The density and minimum direct gap given below were computed for 8 crystals of space group Cm at the PBE level, with VASP 6.6.1 used for all runs.

| crystal | density (g/cm³) | minimum direct gap (eV) |
|---|---|---|
| Mg3Hg3Se5S | 5.421 | 0.320 |
| CdSn3O4 | 6.061 | 0.973 |
| HgPb3Se2S2 | 6.406 | 1.147 |
| In2GeSnO7 | 5.602 | 1.594 |
| MgZrO3 | 4.399 | 3.067 |
| CaZrO3 | 4.453 | 3.157 |
| Hf4SN4O | 6.572 | 3.194 |
| SrZrO3 | 4.880 | 3.684 |

In this set of crystals, minimum direct gap and density do not appear to be related in any clear way. Calculations of this type do not establish that the crystals can be made, and a number of them exist only on paper.